Table of reflectance at 589 nm, Debye temperature, extinction coefficient at 589 nm and refractive index at 193 nm for crystals with the cubic perovskite structure that contain oxygen

We calculated the reflectance at 589 nm, Debye temperature, extinction coefficient at 589 nm and refractive index at 193 nm of 9 crystals with the cubic perovskite structure that contain oxygen with PBEsol. The calculations were run in GPAW. The results are in the table.

<table>
<tr><th>crystal</th><th>reflectance at 589 nm (%)</th><th>elastic Debye temperature (K)</th><th>extinction coefficient at 589 nm</th><th>refractive index at 193 nm</th></tr>
<tr><td>SrSiO3</td><td>11.65</td><td>826</td><td>0.0</td><td>2.4</td></tr>
<tr><td>ZrGeO3</td><td>30.27</td><td>514</td><td>0.3</td><td>1.5</td></tr>
<tr><td>HfGeO3</td><td>29.64</td><td>455</td><td>0.3</td><td>1.3</td></tr>
<tr><td>CaTiO3</td><td>20.97</td><td>777</td><td>0.0</td><td>2.2</td></tr>
<tr><td>PbTiO3</td><td>28.45</td><td>498</td><td>0.0</td><td>2.3</td></tr>
<tr><td>GeSiO3</td><td>23.63</td><td>809</td><td>0.0</td><td>1.9</td></tr>
<tr><td>GeSnO3</td><td>26.26</td><td>504</td><td>0.0</td><td>0.8</td></tr>
<tr><td>TiGeO3</td><td>32.11</td><td>627</td><td>0.1</td><td>1.4</td></tr>
<tr><td>SrGeO3</td><td>13.91</td><td>682</td><td>0.2</td><td>2.4</td></tr>
</table>

The highest Debye temperature belongs to SrSiO3, with 826 K. The lowest Debye temperature belongs to HfGeO3, with 455 K. There is a trend in the table. Crystals with a higher Debye temperature tend to have a lower reflectance at 589 nm. An exception is TiGeO3. Its Debye temperature is higher than that of PbTiO3, at 627 K against 498 K. Its reflectance at 589 nm is higher, though, at 32.11 % against 28.45 %. In the series TiGeO3 627 K, ZrGeO3 514 K, HfGeO3 455 K, one element moves down its group. The Debye temperature goes down every time.